# Crystals that contain barium: density of states near the Fermi level, band gap, elastic constant C44 and mean nearest-neighbour distance

For 8 crystals that contain barium, the density of states near the Fermi level, band gap, elastic constant C44 and mean nearest-neighbour distance below were calculated with HSE06 in the unnamed plane-wave code.

| crystal | structure | DOS within 0.2 eV of the Fermi level (states/eV per atom) | band gap (eV) | C44 (GPa) | mean nearest-neighbour distance (Å) |
|---|---|---|---|---|---|
| BaAuSi2Ge | I4mm | 0.18 | 0.00 | 58.5 | 2.717 |
| BaMgGa3 | I-4m2 | 0.29 | 0.00 | 46.1 | 2.850 |
| Ba3GaO | Pm-3m | 0.89 | 0.00 | 17.3 | 2.945 |
| BaMgAl3 | I-4m2 | 0.29 | 0.00 | 49.1 | 2.902 |
| BaMgSi3 | I-4m2 | 0.27 | 0.00 | 12.9 | 2.814 |
| KBaV2O6 | Fm-3m | 0.18 | 0.00 | 149.0 | 2.076 |
| KBaTa2O6 | Fm-3m | 0.15 | 0.00 | 99.1 | 2.185 |
| Ba2TiTaO6 | Fm-3m | 0.19 | 0.00 | 106.0 | 2.183 |

Of these, KBaV2O6 has the highest elastic constant C44 (149.0 GPa) and BaMgSi3 the lowest elastic constant C44 (12.9 GPa). Where the mean nearest-neighbour distance is larger, the elastic constant C44 tends to be lower. Compare BaMgAl3 and BaMgSi3: BaMgAl3 has the larger mean nearest-neighbour distance (2.902 Å, 2.814 Å), but the higher elastic constant C44 (49.1 GPa, 12.9 GPa).